Computed mean nearest-neighbour distance, elastic constant C44 and shear modulus for crystals of two elements

This table covers 8 crystals of two elements. Its columns give the mean nearest-neighbour distance, elastic constant C44 and shear modulus, computed with PET-OMat-S using UPET 0.3.1. One column is different. The mean atomic mass comes from the formula, not from the calculations.

| crystal | structure | mean nearest-neighbour distance (Å) | C44 (GPa) | mean atomic mass (u) | shear modulus (GPa) |
|---|---|---|---|---|---|
| WSi2 | P6_422 | 2.578 | 122 | 80.0 | 130 |
| Co3Ge | Cu3Au type | 2.523 | 92 | 62.4 | 52 |
| Al5Co | R-3c | 2.706 | 15 | 32.3 | 22 |
| NiAs2 | fluorite | 2.548 | 25 | 69.5 | 32 |
| TaMo2 | CdI2 type | 2.760 | 99 | 124.3 | 87 |
| TaCu | R-3m | 2.802 | 50 | 122.2 | 28 |
| ZrN | NiAs type | 2.300 | 113 | 52.6 | 139 |
| Zr2Ta3 | R-3m | 2.912 | 13 | 145.1 | 17 |

Put the elastic constant C44 next to the shear modulus. Where the elastic constant C44 is higher, the shear modulus is mostly higher as well. WSi2 and ZrN break the pattern. The elastic constant C44 of WSi2 is higher: 122 GPa against 113 GPa. But its shear modulus is lower: 130 GPa against 139 GPa. In the table, ZrN has the highest shear modulus. That value is 139 GPa. At the other end sits Zr2Ta3, with 17 GPa.